**Crystals that contain vanadium: calculated densities of states near the Fermi level**

For 8 crystals that contain vanadium, the densities of states near the Fermi level were determined by calculation. The method was LDA and the code was GPAW 26.7.0. Prior to these calculations, all structures were relaxed using PBEsol. The mean atomic mass listed in the table is obtained from the composition alone and not from the calculations.

```
crystal,mean atomic mass (u),DOS within 0.2 eV of the Fermi level (states/eV per atom)
V3Co2RuSi3 (Imm2),51,0.525
HfVNiSi2 (I-4m2),69,0.968
TaVCo4 (F-43m),78,1.781
VMo3N4 (P-6m2),49,0.469
ScV2N2Cl (P-6m2),35,0.669
ScV2BrN2 (P-6m2),42,0.697
ScV2IN2 (P-6m2),50,0.713
VMnC2 (P-6m2),32,0.336
```

In broad terms, the density of states near the Fermi level tends to be higher where the mean atomic mass is higher. Comparing V3Co2RuSi3 with ScV2BrN2 illustrates a departure from the trend. With a mean atomic mass of 51 u against 42 u, V3Co2RuSi3 might be expected to follow the pattern, yet its density of states near the Fermi level of 0.525 states/eV per atom is lower than the 0.697 states/eV per atom found for ScV2BrN2. The density of states near the Fermi level is highest for TaVCo4, at 1.781 states/eV per atom, and lowest for VMnC2, at 0.336 states/eV per atom.